We collect here the minimum direct gap, formation energy and effective hole mass of 11 crystals of space group P3m1 that contain nitrogen. Each value was computed with r2SCAN using VASP.

```
crystal,minimum direct gap (eV),formation energy (eV/atom),hole mass (mₑ)
MgZrN2,3.4,-1.570,0.58
Y2ScAl3N6,2.9,-1.507,3.08
Sc4AlBN6,2.6,-1.454,4.61
Sc2BN3,2.4,-1.152,1.92
Sc2AlInN4,2.1,-1.330,0.63
TiZnN2,1.6,-1.059,0.43
YInAsN,1.3,-0.946,0.23
ScAl3In2N6,1.1,-1.052,0.67
TiCdN2,0.9,-0.774,0.40
AlGaIn6N8,0.7,-0.368,0.25
In2BN3,0.5,0.095,0.26
```

Where the minimum direct gap is larger, the formation energy is usually lower. The trend does not hold for Sc2BN3 relative to Sc2AlInN4. The minimum direct gap is larger for Sc2BN3 (2.4 eV) than for Sc2AlInN4 (2.1 eV). The formation energy of Sc2BN3 (−1.152 eV/atom) is nonetheless higher than that of Sc2AlInN4 (−1.330 eV/atom). Crystals that contain indium number 5 in this table. Their mean minimum direct gap is 1.1 eV, compared with 2.3 eV for the others.